**Calculated formation energies of crystals of space group Ccce**

Consider the following 10 crystals of space group Ccce. Their formation energies were calculated using VASP at the PBEsol level, and the results are given in the table. The mean atomic mass is not a result of the calculations. It follows directly from the chemical formula.

<table>
<tr><th>crystal</th><th>mean atomic mass (u)</th><th>formation energy (eV/atom)</th></tr>
<tr><td>PdSi4</td><td>43.75</td><td>−0.0981</td></tr>
<tr><td>Al4Pt</td><td>60.60</td><td>−0.3703</td></tr>
<tr><td>Ga4Au</td><td>95.17</td><td>−0.1135</td></tr>
<tr><td>In4Ni</td><td>103.59</td><td>−0.0578</td></tr>
<tr><td>In4Cu</td><td>104.57</td><td>0.0101</td></tr>
<tr><td>CuSn4</td><td>107.68</td><td>−0.0264</td></tr>
<tr><td>CuSb4</td><td>110.12</td><td>0.1266</td></tr>
<tr><td>AgSn4</td><td>116.54</td><td>−0.0244</td></tr>
<tr><td>In4Au</td><td>131.25</td><td>−0.1218</td></tr>
<tr><td>AuSn4</td><td>134.36</td><td>−0.1265</td></tr>
</table>

- The highest formation energy in the table belongs to CuSb4, at 0.1266 eV/atom, and the lowest to Al4Pt, at −0.3703 eV/atom.
- In this table there is no clear relation between the mean atomic mass and the formation energy.
- Averaged over the 3 crystals that contain copper, the formation energy comes to 0.0368 eV/atom, compared with −0.1303 eV/atom for the rest.
- The series CuSn4 −0.0264 eV/atom, AgSn4 −0.0244 eV/atom, AuSn4 −0.1265 eV/atom shows no steady trend in the formation energy as one element is replaced by the next one down its group.